### Crystals of space group P-6m2 and their transverse speed of sound and mean nearest-neighbour distance

For 13 crystals of space group P-6m2, the transverse speed of sound and mean nearest-neighbour distance were calculated with SevenNet-l3i5, using SevenNet, and the results are collected in the following table.

```
crystal     transverse speed of sound (km/s)  mean nearest-neighbour distance (Å)
In2CO                                   2.53                                2.256
Ni5CuRu                                 2.55                                2.490
Mg14AgSb                                1.87                                3.107
Mo2GeC                                  2.77                                2.316
Ti6VSiC4                                4.14                                2.215
Cu7Au                                   1.75                                2.576
Ti2Ta3NbN6                              3.40                                2.184
GaNi6Sn                                 2.41                                2.528
CoCu7                                   2.42                                2.543
La2HS2F                                 2.63                                2.604
Al2CuAuO4                               3.02                                1.938
NbMoN2                                  3.14                                2.171
FeNiPt2                                 2.01                                2.603
```

In general, a larger mean nearest-neighbour distance goes together with a lower transverse speed of sound. An exception is La2HS2F. Its mean nearest-neighbour distance of 2.604 Å exceeds the 2.528 Å of GaNi6Sn, but its transverse speed of sound, 2.63 km/s, is higher than that of GaNi6Sn, 2.41 km/s. With mean nearest-neighbour distance values of 2.256 Å and 2.215 Å, In2CO and Ti6VSiC4 are close in this respect. Their transverse speeds of sound, 2.53 km/s and 4.14 km/s, are not.